# Formation energy, maximum zone-centre phonon frequency without LO shift, minimum optical phonon frequency and volume per atom of crystals of space group Pm-3m

This update covers 11 crystals of space group Pm-3m, with the formation energy, maximum zone-centre phonon frequency without LO shift, minimum optical phonon frequency and volume per atom of each calculated with PBE in SIESTA.

| crystal | formation energy (eV/atom) | max. phonon at Γ, no LO shift (cm⁻¹) | min. optical phonon at Γ (cm⁻¹) | volume per atom (Å³) |
|---|---|---|---|---|
| Lu3PbS4 | -1.404 | 257 | 19.99 | 21.6 |
| Lu3ScS4 | -1.908 | 303 | 67.92 | 19.2 |
| Mg3ZnS4 | -1.275 | 305 | 62.17 | 17.8 |
| BaCd3S4 | -0.842 | 318 | -62.05 | 24.6 |
| Cd3SiO | 0.024 | 341 | -68.84 | 19.5 |
| Sc3SnN | -1.280 | 465 | 148.62 | 17.8 |
| ZrRu3C | -0.365 | 528 | 156.68 | 13.8 |
| Mg3InB | 0.153 | 539 | 113.96 | 20.2 |
| ScRu3C | -0.306 | 542 | 122.03 | 13.6 |
| Sc3TiN4 | -2.136 | 557 | 228.67 | 11.0 |
| Li3InB | 0.322 | 621 | -65.56 | 16.6 |

On the whole, the maximum zone-centre phonon frequency without LO shift goes down as the volume per atom goes up, although some crystals may not fit the trend. Compare Mg3InB with Mg3ZnS4. The volume per atom is larger for Mg3InB (20.2 Å³ against 17.8 Å³), but the maximum zone-centre phonon frequency without LO shift of Mg3InB is higher (539 cm⁻¹ against 305 cm⁻¹). A quick reading guide for the phonon table: negative values mark imaginary frequencies. Where one appears, the structure is not stable in this form.